The table below lists the volume per atom and density of states near the Fermi level of 10 crystals that contain zirconium, as calculated with PBEsol in VASP.

| crystal | structure | volume per atom (Å³) | DOS within 0.2 eV of the Fermi level (states/eV per atom) |
|---|---|---|---|
| Zr2Hf3 | R-3m | 21.5 | 1.710 |
| Zr3Co3SiGe2 | P-6 | 14.8 | 0.721 |
| ZrVSiGe | Pm | 15.8 | 0.695 |
| Zr2Nb2ReW | C2/m | 18.6 | 0.626 |
| ZrHf2N2 | R3m | 13.8 | 0.439 |
| Zr4HfCN4 | Imm2 | 11.9 | 0.310 |
| Zr2Nb2WC5 | R-3m | 11.5 | 0.309 |
| ZrRuPb2O6 | I4mm | 13.1 | 0.298 |
| Zr5C2N3 | R-3m | 12.2 | 0.238 |
| ZrO | P-62m | 12.6 | 0.052 |

A higher density of states near the Fermi level is generally accompanied by a larger volume per atom in this table. Consider, as a counterexample, Zr2Nb2WC5 and ZrO. The density of states near the Fermi level is 0.309 states/eV per atom for Zr2Nb2WC5 and 0.052 states/eV per atom for ZrO, whereas the volume per atom is 11.5 Å³ and 12.6 Å³, so the volume per atom of Zr2Nb2WC5 is smaller despite its higher density of states near the Fermi level. Among these crystals, Zr2Hf3 has the largest volume per atom and Zr2Nb2WC5 the smallest. The 3 crystals that contain carbon have a mean volume per atom of 11.9 Å³, the others one of 15.7 Å³.